### Computed density and formation energy for crystals that contain gold

The density and formation energy below are computed values. We got them with WC in SIESTA 5.4.2, for 11 crystals that contain gold.

| crystal | density (g/cm³) | formation energy (eV/atom) |
|---|---|---|
| SrAu2SnO4 (P-3m1) | 8.0 | -1.10 |
| ZnAu2SnO4 (P-3m1) | 9.5 | -0.72 |
| Ti3Au (Pm-3n) | 8.8 | -0.40 |
| AuPdSn2 (P-3m1) | 10.5 | -0.33 |
| Cu2AgAu2PdSn2 (Pm) | 12.0 | -0.11 |
| InAu3 (Fm-3m) | 16.0 | -0.10 |
| InAg2Au (Heusler) | 12.2 | -0.07 |
| InCuAgAu (P4/mmm) | 12.0 | -0.04 |
| CuAu2Sn (Heusler) | 13.8 | 0.00 |
| Ta2CuAu (Pmmm) | 16.2 | 0.04 |
| MgTa2Au (Pmmm) | 13.8 | 0.15 |

The density runs from 8.0 g/cm³ for SrAu2SnO4 up to 16.2 g/cm³ for Ta2CuAu. Put the formation energy next to the density. Mostly, when one goes up, so does the other. Here's an exception. The formation energy of InCuAgAu, -0.04 eV/atom, is higher than the -0.10 eV/atom of InAu3. Even so, the density of InCuAgAu is lower: 12.0 g/cm³, where InAu3 has 16.0 g/cm³. Split the table. The 5 crystals that contain tin have a mean density of 10.8 g/cm³. The others have 13.2 g/cm³.